**The outward shift of the neighbours, gap between filled and empty levels and maximum shift of a host atom of point defects in crystals that contain zinc**

The 8 point defects in crystals that contain zinc in the table below are compared by their outward shift of the neighbours, gap between filled and empty levels and maximum shift of a host atom, which were computed with VASP at the PBEsol level.

```
crystal       crystal structure                                             defect  mean outward shift of neighbours (Å)  gap between filled and empty levels (eV)  max. shift of a host atom (Å)
MgZnHgTe3                  P3m1                Te-on-Zn antisite, cell of 24 atoms                                   0.3                                      0.14                          0.376
ZnCu2SiSe4                  I-4                Zn-on-Si antisite, cell of 32 atoms                                   0.1                                      0.00                          0.110
Mg2ZnCdS4                   R3m                Mg-on-Zn antisite, cell of 32 atoms                                   0.1                                      1.98                          0.084
MgZnAl2Ga2O8               Imm2                Mg-on-Ga antisite, cell of 28 atoms                                   0.1                                      0.00                          0.068
Mg2Zn3O5                     Cm  Mg-on-Zn antisite (site 1 of 3), cell of 30 atoms                                   0.0                                      1.67                          0.016
Zn3SeS2                     R3m         Zn vacancy (site 1 of 6), cell of 35 atoms                                  -0.1                                      0.00                          0.212
Zn2TeSe                   P-4m2                Se-on-Te antisite, cell of 32 atoms                                  -0.1                                      0.89                          0.131
V2ZnO6                       C2                 V-on-Zn antisite, cell of 36 atoms                                  -0.2                                      0.02                          0.436
```

Taking only the 4 crystals that contain magnesium, the mean gap between filled and empty levels is 0.95 eV, while for the remaining crystals it is 0.23 eV. For these crystals, the maximum shift of a host atom and the gap between filled and empty levels vary without any clear connection to each other.